This table covers 9 films with (001) faces. For each, it gives the work function and maximum atomic spin moment. We calculated them with LDA in SIESTA. These calculations start from structures relaxed beforehand with PBEsol.

\begin{tabular}{lrrrr}
\hline
crystal & crystal structure & film & work function (eV) & max. spin moment of an atom (μB) \\
\hline
CoPtRh2(001) & – & 8 Å, Pt at the surface & 5.477 & 1.7 \\
Co5Ni(001) & P2/m & 12.0 Å & 5.156 & 1.6 \\
Co2NiCu2(001) & Immm & 6.2 Å & 4.138 & 1.8 \\
CoRu(001) & Cmcm & 11.7 Å & 5.183 & 1.1 \\
FeCo(001) & Imma & 11.9 Å & 4.874 & 2.8 \\
Fe2Si(001) & I4/mmm & 8.8 Å & 4.562 & 2.3 \\
CrO2(001) & P4\_2/mnm & 7.2 Å & 6.234 & 2.5 \\
CoRh(001) & P2/m & 18.9 Å & 5.184 & 1.7 \\
VO2(001) & rutile & 4.2 Å & 4.861 & 0.7 \\
\hline
\end{tabular}

The work function and the maximum atomic spin moment appear unrelated in this table.